Using VASP 6.6.1 with PBE, I calculated the effective electron mass, elastic constant C33 and elastic constant C12 of 9 crystals that contain rubidium, as listed below.

```
crystal,electron mass (mₑ),C33 (GPa),C12 (GPa)
CsRbCl2O6 (R3m),1.707,5.91,11
CsRbCl2 (P4/mmm),0.371,35.81,5
RbAu3O2 (P-3m1),1.290,9.38,13
RbScZnN2 (P-4m2),0.282,82.02,58
RbNaHI (P4mm),0.430,24.57,5
Rb2PtBr3Cl3 (R3m),0.701,18.58,7
RbLiSO4 (P6_3),0.566,68.16,24
Rb2PtC2 (P-3m1),0.293,297.77,16
CsRbI2 (R-3m),0.353,12.63,5
```

In terms of effective electron mass, CsRbCl2O6 was at the top with 1.707 mₑ and RbScZnN2 at the bottom with 0.282 mₑ. Crystals with a larger effective electron mass mostly had a lower elastic constant C33. This did not hold for RbLiSO4 compared with CsRbI2. With a larger effective electron mass of 0.566 mₑ against 0.353 mₑ, RbLiSO4 still had a higher elastic constant C33, 68.16 GPa against 12.63 GPa. For the 3 crystals that contain oxygen, the effective electron mass averaged 1.188 mₑ, compared with 0.405 mₑ for the remaining ones.